The table below lists the defect formation energy and maximum shift of a host atom of 20 oxygen interstitials, which we calculate with SevenNet-l3i5+D3(BJ) in SevenNet.

```json
[
  {"crystal": "Li2O", "crystal structure": "antifluorite", "defect": "O interstitial, cell of 49 atoms", "defect formation energy (eV)": 7.6, "max. shift of a host atom (Å)": 0.72},
  {"crystal": "MgGaInO4", "crystal structure": "R3m", "defect": "O interstitial, cell of 29 atoms", "defect formation energy (eV)": 1.8, "max. shift of a host atom (Å)": 0.81},
  {"crystal": "MgZnCdO3", "crystal structure": "P2_1/m", "defect": "O interstitial, cell of 25 atoms", "defect formation energy (eV)": 1.7, "max. shift of a host atom (Å)": 0.68},
  {"crystal": "GaN", "crystal structure": "wurtzite", "defect": "O interstitial, cell of 37 atoms", "defect formation energy (eV)": 1.7, "max. shift of a host atom (Å)": 0.61},
  {"crystal": "Al2GaN3", "crystal structure": "Cm", "defect": "O interstitial, cell of 37 atoms", "defect formation energy (eV)": 1.5, "max. shift of a host atom (Å)": 0.58},
  {"crystal": "Ga4CdO7", "crystal structure": "C2/c", "defect": "O interstitial, cell of 25 atoms", "defect formation energy (eV)": 1.5, "max. shift of a host atom (Å)": 0.74},
  {"crystal": "NaLiTaNbO6", "crystal structure": "R3", "defect": "O interstitial, cell of 41 atoms", "defect formation energy (eV)": 1.5, "max. shift of a host atom (Å)": 0.63},
  {"crystal": "CdO", "crystal structure": "P4_2/mnm", "defect": "O interstitial, cell of 33 atoms", "defect formation energy (eV)": 0.8, "max. shift of a host atom (Å)": 0.84},
  {"crystal": "ScInN2", "crystal structure": "P4/mmm", "defect": "O interstitial, cell of 33 atoms", "defect formation energy (eV)": 0.7, "max. shift of a host atom (Å)": 0.54},
  {"crystal": "AlGaCu2O4", "crystal structure": "P-3m1", "defect": "O interstitial, cell of 33 atoms", "defect formation energy (eV)": 0.6, "max. shift of a host atom (Å)": 0.19},
  {"crystal": "BaCuB2O5", "crystal structure": "C2", "defect": "O interstitial, cell of 28 atoms", "defect formation energy (eV)": 0.5, "max. shift of a host atom (Å)": 0.43},
  {"crystal": "Se", "crystal structure": "P3_121", "defect": "O interstitial, cell of 28 atoms", "defect formation energy (eV)": -0.1, "max. shift of a host atom (Å)": 0.53},
  {"crystal": "BiSb3Se6", "crystal structure": "R3m", "defect": "O interstitial, cell of 31 atoms", "defect formation energy (eV)": -0.6, "max. shift of a host atom (Å)": 0.47},
  {"crystal": "ZrHfS4", "crystal structure": "P-3m1", "defect": "O interstitial, +1.5% biaxial strain in the (0001) plane, cell of 25 atoms", "defect formation energy (eV)": -0.9, "max. shift of a host atom (Å)": 0.71},
  {"crystal": "TiSnSeS3", "crystal structure": "P3m1", "defect": "O interstitial, cell of 37 atoms", "defect formation energy (eV)": -0.9, "max. shift of a host atom (Å)": 0.48},
  {"crystal": "Sb2Te2Se", "crystal structure": "Cm", "defect": "O interstitial, cell of 31 atoms", "defect formation energy (eV)": -0.9, "max. shift of a host atom (Å)": 0.52},
  {"crystal": "In3AsP2", "crystal structure": "I-4m2", "defect": "O interstitial, cell of 31 atoms", "defect formation energy (eV)": -1.0, "max. shift of a host atom (Å)": 0.56},
  {"crystal": "AlGa2As3", "crystal structure": "Imm2", "defect": "O interstitial, cell of 31 atoms", "defect formation energy (eV)": -1.3, "max. shift of a host atom (Å)": 0.48},
  {"crystal": "B6P", "crystal structure": "R-3m", "defect": "O interstitial, cell of 29 atoms", "defect formation energy (eV)": -1.7, "max. shift of a host atom (Å)": 0.44},
  {"crystal": "Al3SbAsP", "crystal structure": "Cm", "defect": "O interstitial, cell of 37 atoms", "defect formation energy (eV)": -2.1, "max. shift of a host atom (Å)": 0.44}
]
```

Where the maximum shift of a host atom is larger, the defect formation energy is mostly higher too. Compared with the O interstitial in AlGaCu2O4, the O interstitial in In3AsP2 has a larger maximum shift of a host atom, 0.56 Å against 0.19 Å, but a defect formation energy that is lower, −1.0 eV against 0.6 eV.